**Computed mean nearest-neighbour distance, electron affinity, surface energy and ionisation energy for a set of films that contain manganese**

This table collects the calculated mean nearest-neighbour distance, electron affinity, surface energy and ionisation energy of 10 films that contain manganese. Quantum ESPRESSO serves for all calculations, which use PBEsol.

```
crystal            crystal structure    film  mean nearest-neighbour distance (Å)  electron affinity (eV)  surface energy (J/m²)  ionisation energy (eV)
CaMnO3(100)                     Pnma  10.6 Å                                1.915                     5.1                  1.129                   5.469
MnZnCl2F2(100)                  Cmmm   6.8 Å                                2.121                     5.0                  0.194                   6.274
MnTe(11-20)                 wurtzite   4.4 Å                                2.663                     4.4                  0.344                   4.780
YMnO3(100)                      Pnma   8.4 Å                                1.962                     4.0                  1.107                   4.157
Li2MnO2F(010)                     Cc   4.4 Å                                1.858                     3.7                  1.252                   4.087
Ba2Mn2Se2OF2(100)             I4/mmm   4.2 Å                                2.405                     3.6                  0.572                   4.113
Na2MnCl4(010)                   Pbam   5.9 Å                                2.525                     3.3                  0.263                   5.159
MnF2(001)                     rutile   8.3 Å                                2.011                     2.8                  0.614                   4.244
Ca3MnO4(010)                    C2/m   8.3 Å                                2.166                     1.8                  1.350                   1.979
K2MnF4(001)                   I4/mmm   6.6 Å                                2.288                     1.1                  0.231                   1.996
```

The ionisation energy and the electron affinity follow a common trend: where the ionisation energy is higher, the electron affinity is usually larger too. Compared with YMnO3(100), Na2MnCl4(010) has a higher ionisation energy (5.159 eV against 4.157 eV), yet a smaller electron affinity (3.3 eV against 4.0 eV), contrary to the trend.